Results for crystals of four elements: density, formation energy and mean nearest-neighbour distance

Calculations with MACE-MPA-0 in MACE give the density, formation energy and mean nearest-neighbour distance listed below for 8 crystals of four elements.

```
crystal      structure  density (g/cm³)  formation energy (eV/atom)  mean nearest-neighbour distance (Å)
YGaIn2O6            R3            6.269                      -2.233                               2.0852
RbNaTiO3          C2/c            3.644                      -2.570                               2.1133
Ni3PdPt4Si8         Pm            9.499                      -0.596                               2.3616
CoAuSiGe        Pmn2_1            9.847                      -0.042                               2.4052
HfSnPbC           P3m1            9.753                       0.663                               2.4523
Mn3Fe2CoPt2       C2/m           11.392                      -0.038                               2.6382
Cu4Sn4AsP3       P-43m            5.772                       0.300                               2.7106
CaLi4CdSn2        R-3m            4.203                      -0.401                               2.8663
```

Of all crystals listed, CaLi4CdSn2 has the largest mean nearest-neighbour distance (2.8663 Å), while YGaIn2O6 has the smallest (2.0852 Å). As a general tendency, the formation energy is higher where the mean nearest-neighbour distance is larger. One exception concerns CaLi4CdSn2 and HfSnPbC. The mean nearest-neighbour distance is larger for CaLi4CdSn2 (2.8663 Å) than for HfSnPbC (2.4523 Å), while the formation energy of CaLi4CdSn2, at -0.401 eV/atom, is lower than that of HfSnPbC, at 0.663 eV/atom.